The entries of the following table give the band gaps of 16 crystals of space group Cmc2_1, as computed with rev-vdW-DF2 in Quantum ESPRESSO. Unlike the other columns, the mean atomic mass does not come from the calculations. It is fixed by the formula of each crystal.

```
crystal   band gap (eV)  mean atomic mass (u)
HF                 7.77                    10
HCl                5.60                    18
ClF3               2.59                    23
HgBr2              2.04                   120
BrF3               1.99                    34
ZnGeO2             1.28                    43
AsN                1.27                    44
Ge4Se3S            0.79                    70
ZnSnO2             0.74                    54
GeSn3Se4           0.63                    93
Ge4TeSe3           0.49                    82
CdSnO2             0.29                    66
HfGeTe4            0.28                   127
SnTe               0.22                   123
SbAs               0.00                    98
GeSnTe4            0.00                   117
```

Taking the 3 crystals that contain fluorine as one group, their mean band gap comes to 4.12 eV, against 1.05 eV for all other crystals in the table. The band gap and the mean atomic mass broadly move in opposite directions. Where the band gap is larger, the mean atomic mass is usually lower. The trend does not hold for every pair. For HgBr2 the band gap is 2.04 eV, larger than the 0.29 eV of CdSnO2, but the mean atomic mass of HgBr2 is 120 u, which is higher than the 66 u found for CdSnO2.